Computed values for crystals of space group P6_3/mmc: minimum optical phonon frequency and volume per atom

Calculations with MACE-MPA-0 in MACE 0.3.16 gave the minimum optical phonon frequency and volume per atom of 9 crystals of space group P6_3/mmc. The table below shows the results.

<table>
<tr><th>crystal</th><th>min. optical phonon at Γ (cm⁻¹)</th><th>volume per atom (Å³)</th></tr>
<tr><td>BaZrSe3</td><td>-46.26</td><td>29.547</td></tr>
<tr><td>CdAuSn</td><td>17.89</td><td>22.541</td></tr>
<tr><td>NaNbSe2</td><td>34.14</td><td>20.842</td></tr>
<tr><td>TiAg3</td><td>61.51</td><td>17.525</td></tr>
<tr><td>TiP</td><td>126.68</td><td>15.412</td></tr>
<tr><td>Li3P</td><td>124.53</td><td>14.792</td></tr>
<tr><td>CoSiGe</td><td>-171.17</td><td>14.579</td></tr>
<tr><td>YAlCo3Si</td><td>30.99</td><td>14.130</td></tr>
<tr><td>ScAlO3</td><td>-95.48</td><td>11.315</td></tr>
</table>

These crystals show no clear trend in the minimum optical phonon frequency with the volume per atom. Among these crystals, the minimum optical phonon frequency is highest for TiP and lowest for CoSiGe. The values are 126.68 cm⁻¹ and -171.17 cm⁻¹. Li3P and CoSiGe show how the minimum optical phonon frequency can differ at a similar volume per atom. The volume per atom is 14.792 Å³ and 14.579 Å³. The minimum optical phonon frequency is 124.53 cm⁻¹ and -171.17 cm⁻¹. Some frequencies in the table are negative. By convention, these are imaginary frequencies. Their presence shows that the structure is not stable in this form.